Calculated work function, density of states near the Fermi level and mean nearest-neighbour distance of films that contain aluminium

The table below lists the work function, density of states near the Fermi level and mean nearest-neighbour distance of 8 films that contain aluminium, calculated with PBE in VASP 6.6.1.

<table>
<tr><th>crystal</th><th>crystal structure</th><th>film</th><th>work function (eV)</th><th>DOS within 0.2 eV of the Fermi level (states/eV per atom)</th><th>mean nearest-neighbour distance (Å)</th></tr>
<tr><td>TiAl2(001)</td><td>I4_1/amd</td><td>12.2 Å</td><td>4.252</td><td>0.484</td><td>2.734</td></tr>
<tr><td>Al3NiAg2(110)</td><td>P4/mmm</td><td>8.4 Å</td><td>4.560</td><td>0.357</td><td>2.630</td></tr>
<tr><td>AlAgRhRu(110)</td><td>F-43m</td><td>4.4 Å</td><td>4.683</td><td>1.808</td><td>2.594</td></tr>
<tr><td>Al3NiCuIr(110)</td><td>P4mm</td><td>4.2 Å</td><td>4.765</td><td>0.501</td><td>2.496</td></tr>
<tr><td>AlGaCoRu(110)</td><td>P4mm</td><td>6.3 Å</td><td>4.767</td><td>1.117</td><td>2.493</td></tr>
<tr><td>Al2NiCu(110)</td><td>P4/mmm</td><td>8.3 Å</td><td>4.696</td><td>0.377</td><td>2.492</td></tr>
<tr><td>ZnAl3FeNi3(110)</td><td>P4mm</td><td>6.2 Å</td><td>4.680</td><td>0.622</td><td>2.449</td></tr>
<tr><td>Al3Ga2Co5(110)</td><td>–</td><td>10 Å, Ga at the surface</td><td>4.823</td><td>0.595</td><td>2.443</td></tr>
</table>

The largest mean nearest-neighbour distance in the table belongs to TiAl2(001) (2.734 Å), the smallest to Al3Ga2Co5(110) (2.443 Å). A larger work function mostly goes together with a smaller mean nearest-neighbour distance in this table. The tendency does not hold for Al3NiCuIr(110) and ZnAl3FeNi3(110): with 4.765 eV the work function of Al3NiCuIr(110) is larger than the 4.680 eV of ZnAl3FeNi3(110), while the mean nearest-neighbour distance of Al3NiCuIr(110), 2.496 Å, is larger than that of ZnAl3FeNi3(110), 2.449 Å.